### Crystals that contain germanium and their calculated volume per atom and density

For 10 crystals that contain germanium, the table gives the volume per atom and density. These are calculated values, obtained with PBE in GPAW. The mean atomic mass is fixed by the composition, so it is given here without any calculation.

| crystal | volume per atom (Å³) | mean atomic mass (u) | density (g/cm³) |
|---|---|---|---|
| GeSn (Fmmm) | 23.9 | 96 | 6.652 |
| GeSb2S4 (I-4m2) | 23.4 | 63 | 4.502 |
| Na2GePbS4 (C2/m) | 22.4 | 57 | 4.216 |
| Si7Ge3 (R3m) | 21.4 | 41 | 3.209 |
| TaWSiGe (Pmm2) | 16.1 | 116 | 11.993 |
| Ti4GeC3 (P-43m) | 15.4 | 38 | 4.039 |
| SiGePb2C4 (P-42m) | 14.6 | 70 | 7.981 |
| ScFe6Ge6 (P6/mmm) | 13.8 | 63 | 7.528 |
| GeSnO4 (I4_1/a) | 10.8 | 43 | 6.548 |
| TiGe2N4 (R3m) | 10.6 | 36 | 5.557 |

On the whole, the mean atomic mass is higher where the density is higher, although this is a tendency and not a strict rule. GeSnO4 and GeSb2S4 go against this. Although GeSnO4 has the higher density of the two (6.548 g/cm³ and 4.502 g/cm³), its mean atomic mass of 43 u is lower than the 63 u of GeSb2S4. The heavier atoms of GeSb2S4 would raise its density, yet GeSb2S4 is still less dense than GeSnO4. This follows entirely from the larger volume per atom of GeSb2S4: 23.4 Å³, against 10.8 Å³ for GeSnO4. Take GeSn and GeSnO4: their densities (6.652 g/cm³ and 6.548 g/cm³) are close, while their mean atomic masses (96 u and 43 u) are clearly apart. The density ranges from 3.209 g/cm³ for Si7Ge3 up to 11.993 g/cm³ for TaWSiGe.